**Calculated formation energy and mean nearest-neighbour distance for crystals of space group Pmmm**

The table below lists the formation energy and mean nearest-neighbour distance of 17 crystals of space group Pmmm. All values were calculated with r2SCAN+rVV10 in the unnamed code. We should add that whether every one of these crystals can be made is not something these calculations reveal. Some of them are only on paper.

| crystal | formation energy (eV/atom) | mean nearest-neighbour distance (Å) |
|---|---|---|
| CuAgAuSn | 0.039 | 2.87 |
| Ti2CdPb | -0.031 | 2.94 |
| Ni7Cu4PdSn4 | -0.099 | 2.60 |
| VNi4Mo | -0.133 | 2.49 |
| CuAgPdSn | -0.140 | 2.76 |
| Ni5Cu4Pd3Sn4 | -0.153 | 2.65 |
| Co2PdRuSi8 | -0.353 | 2.32 |
| Sn3Pb3Te5S | -0.385 | 3.12 |
| Pb2TeSe | -0.570 | 3.11 |
| Pb2TeS | -0.575 | 3.04 |
| Sc3GaN4 | -1.724 | 2.19 |
| Hf3TiN4 | -1.970 | 2.21 |
| ZrHf3N4 | -1.986 | 2.25 |
| Sc3AlN4 | -1.987 | 2.16 |
| ZrHfGe2O8 | -2.699 | 1.96 |
| ZrHfSn2O8 | -2.856 | 2.07 |
| ZrHfTi2O8 | -3.514 | 2.00 |

Of all the crystals in the table, CuAgAuSn has the highest formation energy, at 0.039 eV/atom, and ZrHfTi2O8 has the lowest formation energy, at -3.514 eV/atom. Comparing any two crystals in the table, the one with the larger mean nearest-neighbour distance will usually have the higher formation energy too. This is a general pattern rather than a rule without exceptions. We can see an exception when we compare Pb2TeSe with Ni7Cu4PdSn4. Pb2TeSe has the larger mean nearest-neighbour distance (3.11 Å against 2.60 Å), and yet its formation energy of -0.570 eV/atom is lower than the -0.099 eV/atom of Ni7Cu4PdSn4. Likewise, Pb2TeS and VNi4Mo do not fit the tendency. The mean nearest-neighbour distance of Pb2TeS (3.04 Å) is larger than that of VNi4Mo (2.49 Å), while the formation energy of Pb2TeS (-0.575 eV/atom) is lower than the formation energy of VNi4Mo (-0.133 eV/atom). The 3 crystals that contain oxygen have a mean formation energy of -3.023 eV/atom, while the rest have a mean of -0.719 eV/atom.